Here we collect the effective electron mass, electronic permittivity and birefringence of 16 crystals that contain aluminium. Every value was calculated with LDA, using VASP 6.6.1.

\begin{tabular}{lrrrr}
\hline
crystal & structure & electron mass (mₑ) & electronic relative permittivity & birefringence, extraordinary less ordinary index \\
\hline
TaAlSiGeO8 & I-4m2 & 0.923 & 4.302 & 0.14 \\
AlP & wurtzite & 0.314 & 8.415 & 0.06 \\
AlN & wurtzite & 0.318 & 4.476 & 0.05 \\
LaAl2BiO6 & R32 & 0.307 & 5.886 & 0.03 \\
AlBN2 & P-4m2 & 0.425 & 4.767 & 0.01 \\
AlP & zinc blende & 0.314 & 8.322 & 0.00 \\
LaAlO3 & R-3c & 0.724 & 4.741 & -0.02 \\
ScAlInN3 & P3m1 & 0.524 & 8.079 & -0.02 \\
LaScAlBiO6 & R3 & 0.482 & 5.674 & -0.04 \\
LaLuAl2O6 & R32 & 1.619 & 4.352 & -0.04 \\
LaScAl2O6 & R32 & 2.005 & 4.719 & -0.04 \\
LuAl2GaO6 & R3 & 0.379 & 3.879 & -0.05 \\
ScAlBi2O6 & R3 & 0.565 & 6.314 & -0.07 \\
YAlO3 & P3m1 & 0.390 & 4.112 & -0.08 \\
ScAlO3 & R-3c & 2.185 & 4.616 & -0.09 \\
YAlN2 & P3m1 & 0.263 & 6.229 & -0.14 \\
\hline
\end{tabular}

The effective electron mass does not follow the birefringence in any obvious way across this set of crystals. Looking down the birefringence column, the largest value belongs to TaAlSiGeO8 (0.14) and the smallest to YAlN2 (-0.14).